Minimum direct gap, volume per atom and density of crystals that contain chlorine

PBE+D3 calculations performed in SIESTA 5.4.2 provide the minimum direct gap, volume per atom and density of the 7 crystals that contain chlorine collected here.

<table>
<tr><th>crystal</th><th>structure</th><th>minimum direct gap (eV)</th><th>volume per atom (Å³)</th><th>density (g/cm³)</th></tr>
<tr><td>Cs2SnPbBr5Cl</td><td>Amm2</td><td>0.9</td><td>39.22</td><td>4.35</td></tr>
<tr><td>Cs2BaSnBr5Cl</td><td>Amm2</td><td>1.9</td><td>41.79</td><td>3.80</td></tr>
<tr><td>CdBiClO2</td><td>P2_1/m</td><td>3.1</td><td>19.70</td><td>6.56</td></tr>
<tr><td>CaCdCl4</td><td>C2/m</td><td>3.7</td><td>26.27</td><td>3.10</td></tr>
<tr><td>AlCl3</td><td>C2/m</td><td>5.1</td><td>23.00</td><td>2.41</td></tr>
<tr><td>MgCl2</td><td>CdI2 type</td><td>5.5</td><td>22.68</td><td>2.32</td></tr>
<tr><td>BaCaCl2F2</td><td>R3m</td><td>6.0</td><td>23.50</td><td>3.37</td></tr>
</table>

The largest minimum direct gap in the table belongs to BaCaCl2F2 (6.0 eV), the smallest minimum direct gap to Cs2SnPbBr5Cl (0.9 eV). Minimum direct gap and density are negatively correlated in this set: crystals whose minimum direct gap is larger mostly have a lower density. BaCaCl2F2 and AlCl3 run counter to this tendency. With 6.0 eV, BaCaCl2F2 has a larger minimum direct gap than AlCl3 with 5.1 eV, but a higher density: 3.37 g/cm³ compared with 2.41 g/cm³.